Crystals of four elements: elastic constant C13 and longitudinal speed of sound

The table holds 8 crystals of four elements with their elastic constant C13 and longitudinal speed of sound, all calculated with SevenNet-l3i5 using SevenNet.

| crystal | C13 (GPa) | longitudinal speed of sound (km/s) |
|---|---|---|
| HfTi2CN2 (P-3m1) | 139.27 | 7.2 |
| SrAl2Ge2O8 (P-3) | 45.66 | 6.0 |
| Zr10AlSi6Sn (P-31m) | 73.61 | 5.5 |
| FeCoNi3Pd3 (P-4m2) | 108.67 | 4.6 |
| In6SbAs2P3 (P-4m2) | 35.82 | 4.0 |
| Al2GaInSe6 (R3) | 30.46 | 3.7 |
| Ga2CuAuSe4 (I-4) | 49.02 | 3.6 |
| Sc2GaInSe6 (R3) | 20.84 | 3.3 |

As a rough rule, a higher longitudinal speed of sound comes with a higher elastic constant C13 in these crystals. SrAl2Ge2O8 and FeCoNi3Pd3 do not fit the trend: longitudinal speed of sound 6.0 km/s against 4.6 km/s, yet elastic constant C13 45.66 GPa against 108.67 GPa, so the elastic constant C13 of SrAl2Ge2O8 is lower. The longitudinal speed of sound runs from 3.3 km/s for Sc2GaInSe6 up to 7.2 km/s for HfTi2CN2. I split the table: the 3 crystals that contain selenium average 3.5 km/s in longitudinal speed of sound, the remaining ones 5.5 km/s. Some of these crystals exist only on paper, and nothing in these calculations tells me whether they can be made.